Below are defect formation energy, density of states near the Fermi level and maximum atomic spin moment for 13 point defects in crystals that contain cobalt. All numbers come from PBE calculations run in VASP.

| crystal | crystal structure | defect | defect formation energy (eV) | DOS within 0.4 eV of the Fermi level (states/eV per atom) | max. spin moment of an atom (μB) |
|---|---|---|---|---|---|
| TaNbCo4 | F-43m | Ta vacancy, cell of 23 atoms | 2.4 | 1.466 | 0.5 |
| CoRh | R-3m | Co vacancy, cell of 31 atoms | 1.8 | 1.462 | 1.9 |
| MnCo2Ni | Pmm2 | Ni-on-Co antisite (next to 6 Co, 4 Mn and 2 Ni), cell of 32 atoms | -0.2 | 1.413 | 2.5 |
| CoNiPt | P3m1 | Co-on-Ni antisite, cell of 27 atoms | 0.0 | 1.189 | 1.9 |
| FeCoPd | I4mm | Fe-on-Pd antisite, cell of 27 atoms | 0.2 | 0.940 | 2.9 |
| Co3W | P6_3/mmc | Co-on-W antisite, cell of 24 atoms | 0.7 | 0.923 | 1.9 |
| Ti2CoIr | P4/mmm | Co vacancy, cell of 31 atoms | 1.3 | 0.868 | 1.2 |
| Fe2Co2NiPt | P4mm | Ni vacancy, cell of 23 atoms | 1.0 | 0.844 | 2.9 |
| Ti4Co7Ge6 | Im-3m | Co-on-Ge antisite, cell of 34 atoms | 1.3 | 0.696 | 1.5 |
| ScTaFeCo | P4mm | Sc vacancy, cell of 31 atoms | 2.6 | 0.693 | 0.7 |
| TiAl2Co3 | Pmma | Co-on-Al antisite (site 2 of 2), cell of 24 atoms | 1.7 | 0.630 | 1.6 |
| LiCo2O4 | P2/m | Co vacancy (site 1 of 2), cell of 27 atoms | 3.8 | 0.518 | 0.7 |
| CoNi3Si8 | Pmmm | Co-on-Si antisite (next to 2 Co, 2 Ni and 6 Si), cell of 24 atoms | 0.8 | 0.384 | 1.2 |

Mean maximum atomic spin moment: 2.1 μB for the 4 crystals that contain nickel, 1.4 μB for all others. In general, the defect formation energy falls as the maximum atomic spin moment rises, with a few departures. Compare the Co vacancy in CoRh with the Co-on-Si antisite in CoNi3Si8. The maximum atomic spin moment of the Co vacancy in CoRh is 1.9 μB, that of the Co-on-Si antisite in CoNi3Si8 1.2 μB, and yet the defect formation energy of the Co vacancy in CoRh (1.8 eV) is higher than that of the Co-on-Si antisite in CoNi3Si8 (0.8 eV). The defects are neutral. Their energies are for atoms exchanged with the pure elements.